Elastic constant C33, minimum optical phonon frequency, elastic constant C12 and maximum zone-centre phonon frequency without LO shift of crystals of space group R3m

The elastic constant C33, minimum optical phonon frequency, elastic constant C12 and maximum zone-centre phonon frequency without LO shift below were calculated for 18 crystals of space group R3m with PBE+D3(BJ), using CP2K 2026.2.

```
crystal      C33 (GPa)  min. optical phonon at Γ (cm⁻¹)  C12 (GPa)  max. phonon at Γ, no LO shift (cm⁻¹)
GaInTe2             42                            38.45         17                                242.57
BiSbTe3             52                            49.67         19                                161.17
GePbP2              39                            46.33         21                                412.03
GaInSe2             28                            69.77         21                                262.12
Al2SeS              43                            74.32         27                                480.95
LiAlTe2             51                            42.83         27                                437.74
BiSbS3              47                            55.01         28                                280.27
GaInSb2             87                            41.13         29                                202.56
AlGaIn2Sb4          89                            27.97         30                                313.25
Al2SbAs            123                            58.50         37                                361.77
Ga2In2Sb3As         86                            30.70         37                                241.42
GaBSbAs            179                            64.63         37                                606.72
AlBSbAs            191                            77.95         37                                596.92
InBSbAs            167                            51.89         39                                599.31
LiAlS2              71                            83.60         41                                571.41
Cd2SbCl             25                            19.79         41                                180.09
Cd2BiCl             16                            12.36         42                                154.51
Cd2PCl              38                            30.99         48                                297.95
```

Cd2PCl has the highest elastic constant C12 in the table, 48 GPa, and GaInTe2 the lowest elastic constant C12, 17 GPa. The minimum optical phonon frequency says little about the elastic constant C12 in this set of crystals. Of the crystals, 3 contain cadmium. Their mean elastic constant C12 is 44 GPa, against 30 GPa for the others.